### Computed band gaps across crystals of space group Cm

For 9 crystals of space group Cm, the band gaps were calculated with PBEsol+D3 using GPAW, and the results are collected in the following table. Prior to the calculations reported here, each structure was relaxed with r2SCAN. As for the mean atomic mass, it follows from the formula rather than from the calculations.

| crystal | mean atomic mass (u) | band gap (eV) |
|---|---|---|
| AlGa2P3 | 43.23 | 1.473 |
| In4AsP3 | 78.39 | 0.292 |
| AlGa2Sb3 | 88.62 | 0.218 |
| In2SbAs | 106.58 | 0.000 |
| AlGa2As3 | 65.20 | 0.774 |
| Al6PN5 | 21.91 | 0.578 |
| GaBAs2 | 57.59 | 0.280 |
| AlGaIn4Sb6 | 107.21 | 0.000 |
| AlGaIn4As6 | 83.79 | 0.000 |

A tendency can be seen for the mean atomic mass to be lower in crystals whose band gap is larger. Against this trend, AlGa2P3 has a larger band gap than Al6PN5 (1.473 eV and 0.578 eV), but a mean atomic mass that is higher, 43.23 u as opposed to 21.91 u. Along the series AlGa2P3 1.473 eV, AlGa2As3 0.774 eV, AlGa2Sb3 0.218 eV, in which one element moves down its group, the band gap falls at each step.